I calculated the longitudinal speed of sound, Poisson's ratio, shear modulus and formation energy of 14 crystals that contain titanium with MACE-MPA-0 in MACE. The results are in the table.

| crystal | longitudinal speed of sound (km/s) | Poisson's ratio | shear modulus (GPa) | formation energy (eV/atom) |
|---|---|---|---|---|
| TiTaCo (P3m1) | 4.20 | 0.40 | 30.7 | -0.0124 |
| Ti2Al3Co (P4mm) | 6.81 | 0.32 | 53.4 | -0.3280 |
| Ti2MoSi4Ge2 (C222) | 7.59 | 0.22 | 119.2 | -0.4598 |
| ZrTiSi3Ge (C2) | 6.99 | 0.24 | 86.7 | -0.4789 |
| Ti2NbSi6 (C222) | 8.85 | 0.23 | 128.0 | -0.5690 |
| TiMo3N2 (Imm2) | 6.76 | 0.34 | 90.9 | -0.5993 |
| Ti7VC4 (R3m) | 6.86 | 0.30 | 60.9 | -0.6407 |
| Ti3W3C2N4 (P3m1) | 5.97 | 0.37 | 80.7 | -0.8170 |
| Ti3MoN2 (Imm2) | 7.12 | 0.28 | 91.1 | -1.1238 |
| Ti3GeN4O2 (P1) | 5.58 | 0.29 | 28.6 | -1.5569 |
| Hf2Ti2NbN5 (Imm2) | 6.65 | 0.30 | 117.6 | -1.6250 |
| Ti2AlCuO6 (R3) | 7.91 | 0.33 | 75.0 | -2.6914 |
| BaTi2SnO6 (Pmm2) | 4.68 | 0.21 | 38.8 | -2.8589 |
| YScTi2O6 (P2_1/c) | 6.84 | 0.32 | 55.0 | -3.1819 |

The shear modulus ranges from 28.6 GPa for Ti3GeN4O2 to 128.0 GPa for Ti2NbSi6. There is a tendency for the longitudinal speed of sound to be higher in crystals whose shear modulus is higher. Compare Hf2Ti2NbN5 with Ti2AlCuO6: shear modulus 117.6 GPa against 75.0 GPa, longitudinal speed of sound 6.65 km/s against 7.91 km/s. The shear modulus of Hf2Ti2NbN5 is higher, and still its longitudinal speed of sound is lower.